The maximum atomic spin moment and density of states near the Fermi level of crystals that contain nickel from calculation

Here we turn to 10 crystals that contain nickel. Their maximum atomic spin moment and density of states near the Fermi level, as listed in the table, come from calculations with r2SCAN performed in VASP.

```
crystal        structure  max. spin moment of an atom (μB)  DOS within 0.2 eV of the Fermi level (states/eV per atom)
MnNi6Pd           P4/mmm                             3.667                                                        0.9
Co3NiRu              R3m                             1.939                                                        1.0
Co2NiGe          Heusler                             1.423                                                        0.7
SrNi3O4           P4/mmm                             0.967                                                        0.4
DyNiSb      half-Heusler                             4.795                                                        2.6
NiPd           CsCl type                             0.922                                                        0.9
LaNi5             P6/mmm                             0.451                                                        0.7
NbCo2Ni           P4/mmm                             0.650                                                        0.3
Co6NiIr            P-6m2                             1.881                                                        0.8
Al4Co2NiIr          Pmmm                             0.830                                                        0.3
```

A larger maximum atomic spin moment generally goes along with a higher density of states near the Fermi level in this table. A comparison of Co2NiGe with NiPd runs the other way. With 1.423 μB against 0.922 μB, the maximum atomic spin moment of Co2NiGe is larger, while its density of states near the Fermi level, 0.7 states/eV per atom against 0.9 states/eV per atom, is lower.